Recorded below are the formation energy and lattice parameter a of 7 crystals of space group P4/nmm that contain fluorine. Every value was calculated with PET-MAD-S 1.6+D3(BJ) using UPET 0.3.1.

| crystal | formation energy (eV/atom) | a (Å) |
|---|---|---|
| SrBiS2F | -2.10 | 4.02 |
| BaBiS2F | -2.07 | 4.14 |
| BaCuTeF | -2.17 | 4.38 |
| SrPbF4 | -3.34 | 4.45 |
| BaLiTeF | -2.66 | 4.46 |
| BaAgTeF | -2.24 | 4.50 |
| BaPbF4 | -3.39 | 4.53 |

Of the crystals in the table, BaBiS2F has the highest formation energy, at -2.07 eV/atom, and BaPbF4 the lowest, at -3.39 eV/atom. Sorting the table by lattice parameter a shows the formation energy decreasing for the most part.

An exception is BaAgTeF: its lattice parameter a is larger than that of SrPbF4 (4.50 Å against 4.45 Å), yet its formation energy is higher (-2.24 eV/atom against -3.34 eV/atom). Similar values of lattice parameter a need not imply similar values of formation energy: SrPbF4 and BaLiTeF have 4.45 Å and 4.46 Å, but -3.34 eV/atom and -2.66 eV/atom.